# Mean nearest-neighbour distance and density of crystals that contain silver: calculated values

For 8 crystals that contain silver, the mean nearest-neighbour distance and density were computed with TPSS in VASP, and the results appear in the table. The average atomic mass came from the formula alone, not from the calculations.

```
crystal,structure,mean nearest-neighbour distance (Å),density (g/cm³),mean atomic mass (u)
AgPb,P4/mmm,3.130,11.2,157.53
Ag2AuSn,P3m1,2.912,11.4,132.85
Ag3Pb,Cu3Au type,3.032,11.2,132.70
InAg2Au,P3m1,2.907,11.8,131.88
ZnAg,P4/mmm,2.713,9.4,86.62
RbAgO,I4/mmm,2.336,4.6,69.78
InAgO2,R-3m,2.120,7.0,63.67
ScAgO3,P6_3cm,2.062,5.3,40.16
```

Where the mean nearest-neighbour distance was larger, the mean atomic mass was usually higher too. Not every pair followed this tendency. Ag3Pb had the larger mean nearest-neighbour distance (3.032 Å against 2.912 Å for Ag2AuSn), yet its mean atomic mass was lower: 132.70 u against 132.85 u. Among these crystals, AgPb had the largest mean nearest-neighbour distance, at 3.130 Å, and ScAgO3 the smallest, at 2.062 Å.